For 14 chlorine-doped crystals that contain selenium the table gives maximum gap near the Fermi level and change in volume per atom. The numbers were calculated with r2SCAN, run in the unnamed plane-wave code.

```json
[
  {"crystal": "SrGa2Te2Se2", "crystal structure": "Cccm", "defect": "Cl-doped, cell of 28 atoms", "max. gap near the Fermi level (eV)": 1.4, "change in volume (%)": -0.459},
  {"crystal": "Mg3Pb4Se4S3", "crystal structure": "R3m", "defect": "Cl-doped, cell of 42 atoms", "max. gap near the Fermi level (eV)": 0.4, "change in volume (%)": -0.260},
  {"crystal": "Sc2SeO2", "crystal structure": "I4/mmm", "defect": "Cl-doped, cell of 25 atoms", "max. gap near the Fermi level (eV)": 2.2, "change in volume (%)": -0.030},
  {"crystal": "PbSe", "crystal structure": "rock salt", "defect": "Cl-doped, cell of 32 atoms", "max. gap near the Fermi level (eV)": 0.4, "change in volume (%)": 0.312},
  {"crystal": "MgSe", "crystal structure": "rock salt", "defect": "Cl-doped, cell of 54 atoms", "max. gap near the Fermi level (eV)": 2.5, "change in volume (%)": 0.589},
  {"crystal": "Mg2Pb4Se3S3", "crystal structure": "Cm", "defect": "Cl-doped, cell of 24 atoms", "max. gap near the Fermi level (eV)": 0.9, "change in volume (%)": 0.720},
  {"crystal": "Ga2Se3", "crystal structure": "Cc", "defect": "Cl-doped, cell of 50 atoms", "max. gap near the Fermi level (eV)": 1.5, "change in volume (%)": 1.005},
  {"crystal": "BeCd5Se3S3", "crystal structure": "P3m1", "defect": "Cl-doped, cell of 48 atoms", "max. gap near the Fermi level (eV)": 0.9, "change in volume (%)": 1.210},
  {"crystal": "Cd3TeSe2", "crystal structure": "Cmc2_1", "defect": "Cl-doped, cell of 36 atoms", "max. gap near the Fermi level (eV)": 1.1, "change in volume (%)": 1.247},
  {"crystal": "Cd8Se3S5", "crystal structure": "P3m1", "defect": "Cl-doped, cell of 48 atoms", "max. gap near the Fermi level (eV)": 1.0, "change in volume (%)": 1.264},
  {"crystal": "Zn5HgSeS5", "crystal structure": "P3m1", "defect": "Cl-doped, cell of 48 atoms", "max. gap near the Fermi level (eV)": 1.0, "change in volume (%)": 1.488},
  {"crystal": "MgZnSe2", "crystal structure": "P3m1", "defect": "Cl-doped, cell of 36 atoms", "max. gap near the Fermi level (eV)": 2.1, "change in volume (%)": 1.549},
  {"crystal": "Cd3SeS2", "crystal structure": "P3m1", "defect": "Cl-doped, cell of 24 atoms", "max. gap near the Fermi level (eV)": 1.0, "change in volume (%)": 2.453},
  {"crystal": "Zn2SeS", "crystal structure": "P-4m2", "defect": "Cl-doped, cell of 32 atoms", "max. gap near the Fermi level (eV)": 2.1, "change in volume (%)": 2.521}
]
```

Plot change in volume per atom against maximum gap near the Fermi level for this set and you get a scatter without an obvious trend.